We used SIESTA with vdW-DF-cx to calculate the elastic constant C13 and elastic constant C12 of 10 crystals that contain sulfur. The table shows what came out.

| crystal | structure | C13 (GPa) | C12 (GPa) |
|---|---|---|---|
| GaInS2 | R3m | 13 | 26.4 |
| CdS | P6_3mc | 51 | 59.5 |
| AgGaS2 | P-4m2 | 61 | 37.7 |
| TiZnCu2S4 | I-42m | 77 | 85.5 |
| SnSeS | P3m1 | 17 | 28.4 |
| ZnPbSeS | R3m | 55 | 56.6 |
| GaInS2 | P6_3mc | 14 | 26.9 |
| Cd2HgSeS2 | P3m1 | 41 | 45.6 |
| LiBiSO | P4/nmm | 44 | 62.8 |
| CdHgSeS | P3m1 | 49 | 59.4 |

Of all the crystals in the table, TiZnCu2S4 has the highest elastic constant C12 (85.5 GPa) and GaInS2 (R3m) the lowest (26.4 GPa). Crystals with a higher elastic constant C12 mostly also have a higher elastic constant C13.

This does not hold for LiBiSO and AgGaS2, though: the elastic constant C12 of LiBiSO is higher (62.8 GPa compared with 37.7 GPa), yet its elastic constant C13 is lower than that of AgGaS2 (44 GPa compared with 61 GPa). For the 3 crystals in the table that contain gallium, the mean elastic constant C12 comes to 30.3 GPa. For all the others it is 56.8 GPa.

These results do not tell us if all the crystals can be made in practice. Some of them have only been described on paper.